Comparison of crystals of space group R3 by density and lattice parameter a

Below are 11 crystals of space group R3 with their density and lattice parameter a, each calculated in the unnamed code using HSE06.

| crystal | density (g/cm³) | a (Å) |
|---|---|---|
| Mg2GeSnSe6 | 5.069 | 6.680 |
| Ru4Si3Ge | 8.857 | 6.648 |
| Li2TaNbSe6 | 5.718 | 6.588 |
| Y3InO6 | 5.653 | 5.695 |
| YIn3O6 | 6.695 | 5.556 |
| LiTa2AgO6 | 8.209 | 5.381 |
| LiTaNbAgO6 | 6.951 | 5.373 |
| TiZn2PbO6 | 7.168 | 5.251 |
| TiZn2SnO6 | 5.990 | 5.188 |
| Mg2HfTiO6 | 5.696 | 5.179 |
| TiZn2GeO6 | 5.871 | 5.043 |

Of all entries, Ru4Si3Ge has the highest density, 8.857 g/cm³, and Mg2GeSnSe6 the lowest, 5.069 g/cm³. Sorted by density, the crystals show no clear pattern in lattice parameter a. The series TiZn2GeO6 5.871 g/cm³, TiZn2SnO6 5.990 g/cm³, TiZn2PbO6 7.168 g/cm³ shows the density increasing steadily down the group.